### Shear modulus, minimum optical phonon frequency, bulk modulus and elastic constant C13 calculated for crystals of three elements

The following table contains shear modulus, minimum optical phonon frequency, bulk modulus and elastic constant C13 for 8 crystals of three elements. The values were calculated with UPET at the PET-OMat-S level.

```
crystal,shear modulus (GPa),min. optical phonon at Γ (cm⁻¹),bulk modulus (GPa),C13 (GPa)
Zr2BC (P-3m1),113,208,186,131.30
CoCuSn2 (P-3m1),35,128,96,64.55
MnFe2Co9 (P4/mmm),80,108,122,94.75
Nb2CrCo3 (P6_3/mmc),97,93,201,123.82
YCdPt (I4mm),30,81,84,62.37
LuGa2Pt (P4/mmm),35,61,100,68.87
MgHgS2 (R3m),18,46,52,34.22
MnHgTe2 (P-4m2),12,30,36,31.49
```

Where the minimum optical phonon frequency is higher, the shear modulus is, as a rule, higher too. Against this trend, the shear modulus of CoCuSn2 (35 GPa) is lower than that of Nb2CrCo3 (97 GPa), even though the minimum optical phonon frequency of CoCuSn2 (128 cm⁻¹) is higher than that of Nb2CrCo3 (93 cm⁻¹). Of all entries, the minimum optical phonon frequency is highest for Zr2BC (208 cm⁻¹) and lowest for MnHgTe2 (30 cm⁻¹).